Listed here are 8 films that contain magnesium together with their surface energy and band gap, each value having been calculated at the PBEsol level in Quantum ESPRESSO.

```
crystal,crystal structure,film,surface energy (J/m²),band gap (eV)
MgSe(110),zinc blende,8.4 Å,0.5,2.79
MgZn3CdS5(11-20),R3m,3.9 Å,0.4,2.73
MgZnSe2(11-20),P3m1,8.2 Å,0.4,2.39
MgZnCd3Te5(11-20),R3m,4.5 Å,0.2,2.19
Li5Mg(11-20),P-6m2,4.6 Å,0.6,0.00
MgAl4(010),P-1,14.1 Å,1.0,0.00
MgZr3(111),Cu3Au type,7.7 Å,1.7,0.00
Li2Mg3Au(10-10),P-3m1,4.0 Å,0.8,0.00
```

As a rule, those crystals whose band gap is larger have a surface energy that is lower. Not every crystal fits. MgSe(110) has a larger band gap than MgZnCd3Te5(11-20) (2.79 eV against 2.19 eV), but a higher surface energy (0.5 J/m² against 0.2 J/m²). Splitting the table into the 3 crystals that contain zinc and the remainder gives mean band gaps of 2.44 eV and 0.56 eV, respectively.